## Values of lattice parameter a, density and degree of spin polarisation near the Fermi level in a set of crystals of space group F-43m that contain cobalt

We calculated the lattice parameter a, density and degree of spin polarisation near the Fermi level of 11 crystals of space group F-43m that contain cobalt with PBEsol, using the unnamed code, and list them in the following table.

```
crystal,a (Å),density (g/cm³),degree of spin polarisation (%)
CoCuAgMo,5.9610,10.232,57
AlCoAgPt,6.0639,11.584,45
TiNbCo4,6.5998,8.700,2
MnCoRuSi,5.7231,8.611,98
CrCoRuSi,5.7288,8.482,99
MnCoIrGe,5.8808,12.369,97
Fe2CoSi,5.5329,7.792,47
Fe2CoSn,5.8894,9.408,16
Fe2CoPb,6.0037,11.597,36
CrFeCoGe,5.6373,8.876,98
MnCoOsSi,5.7542,11.581,98
```

Of all entries, CrCoRuSi has the highest degree of spin polarisation near the Fermi level, at 99 %, and TiNbCo4 the lowest degree of spin polarisation near the Fermi level, at 2 %. The lattice parameter a is usually smaller where the degree of spin polarisation near the Fermi level is higher. MnCoOsSi runs against this trend: its degree of spin polarisation near the Fermi level is higher than that of Fe2CoSi (98 % against 47 %), yet its lattice parameter a is larger (5.7542 Å against 5.5329 Å). For the 3 crystals that contain manganese, the mean degree of spin polarisation near the Fermi level comes to 98 %. The other crystals average 50 %.